This table collects calculated elastic constant C33 and transverse speed of sound for 15 crystals of space group P4/mmm. The method throughout is SevenNet-0, and the program is SevenNet. The mean atomic mass needs no calculation of this kind, since it is fixed by the formula of each crystal.

```
crystal    C33 (GPa)  transverse speed of sound (km/s)  mean atomic mass (u)
Mg6GaSn        53.21                               1.5                  41.8
Mg6Cd2CN       99.30                               2.6                  39.7
Al2CoCu       139.65                               2.5                  44.1
Al2FeRu       219.94                               3.2                  52.7
Al2CoRu       231.45                               2.8                  53.5
TaAlCo2       240.74                               1.9                  81.4
BeNiPt2       245.71                               1.8                 114.5
TaCo2Rh       260.99                               2.1                 100.4
TaNbCo6       279.48                               2.4                  78.4
CaSn2PbO6     288.56                               3.4                  58.1
Sr2ZrNbO6     303.84                               3.7                  45.5
K2NbSbO6      351.99                               4.7                  38.9
LuAl2BiO6     352.77                               3.6                  53.4
TiTaC2        578.38                               3.7                  63.2
TaVC2         783.58                               3.2                  64.0
```

As a rule, crystals with a higher transverse speed of sound also have a higher elastic constant C33, though the tendency is not strict. Compare Mg6Cd2CN with BeNiPt2: the transverse speed of sound of Mg6Cd2CN is higher (2.6 km/s against 1.8 km/s), while its elastic constant C33 is lower (99.30 GPa against 245.71 GPa). This runs against the tendency.